Listed are 16 crystals that contain iron and their net spin moment per atom and Fermi velocity. The calculations used revTPSS and were carried out in VASP 6.6.1. The structures come from an earlier relaxation with PBE. The mean atomic mass is taken from the formula of each crystal. It is not a result of the calculations.

| crystal | net moment per atom (μB) | mean Fermi velocity (×10⁵ m/s) | mean atomic mass (u) |
|---|---|---|---|
| FeCo (R-3m) | 2.2 | 3.0 | 57 |
| FeO (rock salt) | 2.0 | 3.1 | 36 |
| FeO (NiAs type) | 2.0 | 1.5 | 36 |
| Fe2CoPd (P4/mmm) | 2.0 | 3.8 | 69 |
| Fe2CoPd (P-6m2) | 1.9 | 2.3 | 69 |
| MnFe2 (CdI2 type) | 1.8 | 3.1 | 56 |
| ZnFe2Co (P4/mmm) | 1.7 | 3.7 | 59 |
| FeNi (R-3m) | 1.7 | 3.5 | 57 |
| FeNi (WC type) | 1.7 | 3.4 | 57 |
| FePd (R-3m) | 1.6 | 3.7 | 81 |
| InFe2Co (P4/mmm) | 1.6 | 3.0 | 71 |
| FePt (WC type) | 1.6 | 3.7 | 125 |
| GaFe2Co (P4/mmm) | 1.6 | 2.5 | 60 |
| AlFeCo2 (Heusler) | 1.2 | 6.9 | 50 |
| FeSe (NiAs type) | 1.2 | 3.2 | 67 |
| CdFe2Hg (Heusler) | 0.0 | 2.0 | 106 |

Among these crystals, AlFeCo2 has the highest Fermi velocity (6.9 ×10⁵ m/s) and FeO (NiAs type) the lowest Fermi velocity (1.5 ×10⁵ m/s). Knowing the Fermi velocity of a crystal here says little about its net spin moment per atom.